Using r2SCAN as implemented in VASP, we computed the effective hole mass, mean nearest-neighbour distance and minimum direct gap of 8 crystals that contain scandium, and the table shows them side by side.

```
crystal               hole mass (mₑ)  mean nearest-neighbour distance (Å)  minimum direct gap (eV)
Sc3AlN4 (P-43m)                  2.0                                2.002                    2.900
YScN2 (Pmmn)                     0.4                                2.305                    0.467
Y2Sc3AlN6 (Cm)                   0.5                                2.163                    0.905
ScCdPS (R3m)                     1.8                                2.503                    2.465
Sc2Ge2Te4S (Cm)                  0.3                                2.679                    1.278
ScTlSe2 (R-3m)                   0.3                                2.872                    1.425
ScAgSe2 (P2_12_12_1)             0.6                                2.698                    1.077
ScAl3N4 (Pm)                     2.9                                1.902                    4.251
```

A larger mean nearest-neighbour distance generally goes with a smaller effective hole mass here, although individual crystals may not follow it. The rule does not hold for every pair. ScCdPS has a larger mean nearest-neighbour distance than Y2Sc3AlN6 (2.503 Å against 2.163 Å), yet a larger effective hole mass (1.8 mₑ against 0.5 mₑ). The 3 crystals that contain aluminium have a mean effective hole mass of 1.8 mₑ, against 0.7 mₑ for the rest.